For 8 crystals of space group Pmm2 that contain nitrogen, the volume per atom and formation energy below were calculated with PBEsol in VASP 6.6.1.

| crystal | volume per atom (Å³) | formation energy (eV/atom) |
|---|---|---|
| Ti2TaNbN4 | 9.892 | -1.599 |
| ZrTiMo2N4 | 10.207 | -1.135 |
| TiRuMo2CN | 11.666 | -0.407 |
| HfTiNb2N4 | 10.447 | -1.599 |
| Nb7MoN8 | 10.348 | -1.245 |
| TaWCN | 10.505 | -0.759 |
| AlBSbN | 14.446 | -0.070 |
| TaNb5N6 | 10.648 | -1.376 |

As a tendency, the volume per atom is larger where the formation energy is higher. ZrTiMo2N4 breaks this tendency: its formation energy is higher than that of HfTiNb2N4 (-1.135 eV/atom against -1.599 eV/atom), yet its volume per atom is smaller (10.207 Å³ against 10.447 Å³).